Crystals of the CdI2 type: mean nearest-neighbour distance and c-axis phonon-limited resistivity at 300 K

The table below lists the mean nearest-neighbour distance and c-axis phonon-limited resistivity at 300 K of 10 crystals of the CdI2 type, calculated at the r2SCAN level with the unnamed code.

| crystal | mean nearest-neighbour distance (Å) | c-axis phonon-limited resistivity at 300 K (μΩ cm) |
|---|---|---|
| PdTe2 | 2.72 | 26.7 |
| SiTe2 | 2.72 | 1083.6 |
| SrSi2 | 2.67 | 35.3 |
| CaSi2 | 2.61 | 33.2 |
| Ta2Si | 2.55 | 28.2 |
| Ti2O | 2.14 | 12.5 |
| BaSi2 | 2.73 | 49.3 |
| CoTe2 | 2.54 | 51.5 |
| PtRu2 | 2.61 | 16.4 |
| Ag2F | 2.46 | 78.8 |

Of the crystals listed, BaSi2 has the largest mean nearest-neighbour distance (2.73 Å) and Ti2O the smallest (2.14 Å). No clear trend links mean nearest-neighbour distance with c-axis phonon-limited resistivity at 300 K across these crystals. The mean nearest-neighbour distance increases steadily down the group: CaSi2 2.61 Å, SrSi2 2.67 Å, BaSi2 2.73 Å. The mean nearest-neighbour distance hardly differs between SiTe2 and BaSi2 (2.72 Å, 2.73 Å), whereas the c-axis phonon-limited resistivity at 300 K does (1083.6 μΩ cm, 49.3 μΩ cm).